Calculated elastic constant C44 and maximum zone-centre phonon frequency without LO shift of crystals of three elements

This table holds 13 crystals of three elements. The elastic constant C44 and maximum zone-centre phonon frequency without LO shift shown for each were calculated with GFN1-xTB in tblite.

| crystal | structure | C44 (GPa) | max. phonon at Γ, no LO shift (cm⁻¹) |
|---|---|---|---|
| Cu5Cl4F | I4/mmm | 1.85 | 286.3 |
| MgAg6Cl8 | Fm-3m | 7.39 | 240.3 |
| SiGe3Sn6 | R3m | 11.98 | 347.9 |
| In5As3P2 | R3m | 14.78 | 342.3 |
| Si6GeSn5 | P3m1 | 17.67 | 436.5 |
| Ga2In3P5 | R3m | 27.01 | 368.4 |
| Si4Ge5Sn | R3m | 29.01 | 347.9 |
| Al4InP5 | R3m | 29.10 | 409.5 |
| Ge4PbC3 | P3m1 | 32.95 | 867.2 |
| GaAlP2 | R3m | 33.32 | 371.1 |
| Al2GaAs3 | I-4m2 | 38.03 | 352.0 |
| V4CN3 | Pm-3m | 78.26 | 504.7 |
| B2AsN | P-4m2 | 185.18 | 851.5 |

Crystals with a higher elastic constant C44 mostly have a higher maximum zone-centre phonon frequency without LO shift as well. Among the exceptions I count Al2GaAs3 and Si6GeSn5. Here the crystal with the higher elastic constant C44, Al2GaAs3 (38.03 GPa against 17.67 GPa), has the lower maximum zone-centre phonon frequency without LO shift (352.0 cm⁻¹ against 436.5 cm⁻¹). I find Ge4PbC3 and GaAlP2 nearly matched in elastic constant C44 (32.95 GPa, 33.32 GPa), while their maximum zone-centre phonon frequency without LO shift values (867.2 cm⁻¹, 371.1 cm⁻¹) are clearly different.